This table collects calculated values of density of states near the Fermi level and maximum atomic spin moment for 8 point defects in crystals that contain platinum. The calculations used HSE06 as implemented in the unnamed plane-wave code. Before these calculations, the structures were relaxed with r2SCAN.

```
crystal,crystal structure,defect,DOS within 0.4 eV of the Fermi level (states/eV per atom),max. spin moment of an atom (μB)
CoPtO2,R-3m,14.3% Ni,0.09,1.684
Cu3Pt,Cu3Au type,"Co-doped, cell of 32 atoms",0.24,2.004
MnPt5P,P4/mmm,"Co-doped, cell of 28 atoms",0.27,4.466
TiPt3,Cu3Au type,"Fe-doped, cell of 32 atoms",0.30,3.059
NbCo4Pt,F-43m,"Pt vacancy, cell of 23 atoms",0.43,2.060
FePt3,P4/mmm,"Pd-doped, cell of 32 atoms",0.48,3.903
MnPt3,Cu3Au type,"Al-doped, cell of 32 atoms",0.51,4.351
MnPt7,Fm-3m,"Pt vacancy (site 1 of 3), cell of 31 atoms",0.71,4.470
```

Crystals with a higher density of states near the Fermi level tend to have a larger maximum atomic spin moment as well. The Pt vacancy in NbCo4Pt and Co-doped MnPt5P form an exception. The density of states near the Fermi level of the Pt vacancy in NbCo4Pt (0.43 states/eV per atom) is higher than that of Co-doped MnPt5P (0.27 states/eV per atom). Even so, the maximum atomic spin moment of the Pt vacancy in NbCo4Pt (2.060 μB) is smaller than that of Co-doped MnPt5P (4.466 μB).

Of the crystals in the table, 3 contain manganese. Their maximum atomic spin moment averages 4.429 μB, against 2.542 μB for the others. Among these crystals, the Pt vacancy in MnPt7 reaches the largest maximum atomic spin moment. The crystal with the smallest maximum atomic spin moment is CoPtO2 with 14.3% Ni.